# Point defects in crystals that contain silicon, calculated density of states near the Fermi level, maximum shift of a host atom and outward shift of the neighbours

This table contains 10 point defects in crystals that contain silicon and their density of states near the Fermi level, maximum shift of a host atom and outward shift of the neighbours, each calculated with PBE in GPAW 26.7.0.

| crystal | crystal structure | defect | DOS within 0.4 eV of the Fermi level (states/eV per atom) | max. shift of a host atom (Å) | mean outward shift of neighbours (Å) |
|---|---|---|---|---|---|
| Si4GeC3 | P-43m | Si-on-C antisite, cell of 64 atoms | 0.119 | 0.334 | 0.326 |
| Si4Ge3C | P-43m | Si-on-C antisite, cell of 32 atoms | 0.058 | 0.356 | 0.356 |
| W3MoSi7Ge | I4mm | Si vacancy (next to 1 Ge, 4 Si and 5 W), cell of 23 atoms | 0.336 | 0.170 | −0.032 |
| SiGe4C | P3m1 | Si-on-C antisite, cell of 24 atoms | 0.113 | 0.345 | 0.345 |
| W3MoSi8 | Pmmm | Si vacancy (next to 2 Mo, 5 Si and 3 W), cell of 23 atoms | 0.372 | 0.124 | −0.022 |
| Si2C | Imm2 | Si vacancy (next to 2 C), cell of 29 atoms | 0.038 | 0.528 | 0.510 |
| Si6Ge5C | P3m1 | Si vacancy (site 3 of 6), cell of 35 atoms | 0.197 | 0.351 | −0.324 |
| WSiGe | Fmm2 | Ge-on-Si antisite (next to 3 Ge, 2 Si and 5 W), cell of 27 atoms | 0.215 | 0.033 | 0.022 |
| MoSi3C4 | P3m1 | Mo-on-Si antisite (site 2 of 3), cell of 32 atoms | 0.357 | 0.098 | 0.085 |
| Si6GeC5 | Cm | Ge-on-C antisite (site 2 of 5), cell of 24 atoms | 0.083 | 0.508 | 0.282 |

The Si vacancy in Si2C shows the largest outward shift of the neighbours, 0.510 Å, while the Si vacancy in Si6Ge5C shows the smallest outward shift of the neighbours, −0.324 Å. Across the table, the density of states near the Fermi level generally falls as the outward shift of the neighbours rises. The tendency does not hold for the Mo-on-Si antisite in MoSi3C4 and the Si vacancy in Si6Ge5C. The outward shift of the neighbours of the Mo-on-Si antisite in MoSi3C4 is larger, 0.085 Å against −0.324 Å, but its density of states near the Fermi level, 0.357 states/eV per atom, is higher than that of the Si vacancy in Si6Ge5C, 0.197 states/eV per atom. For the 7 crystals that contain carbon, the mean outward shift of the neighbours is 0.226 Å. For the remaining crystals it is −0.011 Å.